Calculations with r2SCAN, performed in the unnamed code, provide the distance to the site's neighbours, change in volume per atom and density of states near the Fermi level of the 8 point defects in crystals that contain strontium gathered in the following table.

| crystal | crystal structure | defect | mean distance to neighbours (Å) | change in volume (%) | DOS within 0.4 eV of the Fermi level (states/eV per atom) |
|---|---|---|---|---|---|
| Sr2Ti2Sb2OF2 | I4/mmm | S-doped, cell of 36 atoms | 2.6420 | -1.643 | 0.32 |
| SrCu2O3 | Pmmn | Y-doped, cell of 48 atoms | 2.4393 | -1.486 | 0.31 |
| Sr3NbAl2O9 | P-3m1 | 16.7% La | 2.7164 | 0.003 | 0.28 |
| Sr3LaSi8 | R32 | Ga-doped, cell of 24 atoms | 2.4472 | 0.568 | 0.26 |
| Sr2AlMoO6 | Fm-3m | Nb-doped, cell of 40 atoms | 1.9820 | 0.620 | 0.21 |
| SrNi2Ge | P6_3/mmc | Pd-doped, cell of 32 atoms | 2.5388 | 1.028 | 0.57 |
| SrGa2Au2 | Cmme | Hg-doped, cell of 30 atoms | 2.8417 | 1.738 | 0.41 |
| Sr2Cu3O5 | Cmmm | In-doped, cell of 40 atoms | 2.0675 | 2.072 | 0.20 |

In terms of density of states near the Fermi level, the table spans from In-doped Sr2Cu3O5, at 0.20 states/eV per atom, up to Pd-doped SrNi2Ge, at 0.57 states/eV per atom. In most cases, a crystal with a larger distance to the site's neighbours than another also has a higher density of states near the Fermi level. Not every pair follows this pattern. Although Sr3NbAl2O9 with 16.7% La has a larger distance to the site's neighbours than Pd-doped SrNi2Ge, 2.7164 Å versus 2.5388 Å, its density of states near the Fermi level of 0.28 states/eV per atom is lower than that of Pd-doped SrNi2Ge, which is 0.57 states/eV per atom. Averaged over the 5 crystals that contain oxygen, the density of states near the Fermi level is 0.26 states/eV per atom, while the remaining crystals average 0.41 states/eV per atom.